For 12 crystals of space group Cmcm, volume per atom, product of resistivity and mean free path and phonon-limited resistivity at 300 K were calculated with PBEsol, using the unnamed plane-wave code.

```
crystal  volume per atom (Å³)  resistivity × mean free path (×10⁻¹⁶ Ω m²)  resistivity from phonons at 300 K (μΩ cm)
TiB                     10.38                                        9.71                                      14.47
NiCu2                   10.96                                       10.43                                       2.64
TaB                     11.10                                       13.92                                       8.56
HfB                     12.67                                       10.82                                      19.34
Ir2W                    14.48                                       11.93                                      20.64
TiGe                    15.63                                       23.63                                      30.79
ScSi2                   16.19                                       12.52                                      14.53
ZrSi                    17.24                                       22.84                                      12.05
HfGe                    17.77                                       21.54                                      22.45
ZrAl                    19.20                                       13.10                                      34.68
SrSi                    26.73                                       33.73                                      38.43
CaSn                    29.34                                       25.77                                      40.97
```

Where the volume per atom is larger, the phonon-limited resistivity at 300 K is usually higher too. An exception: ZrSi has a larger volume per atom than HfB (17.24 Å³ against 12.67 Å³), while its phonon-limited resistivity at 300 K is lower (12.05 μΩ cm against 19.34 μΩ cm). Volume per atom ranges from 10.38 Å³ for TiB to 29.34 Å³ for CaSn. 3 crystals here contain boron. Their volume per atom averages 11.38 Å³, against 18.62 Å³ for the others.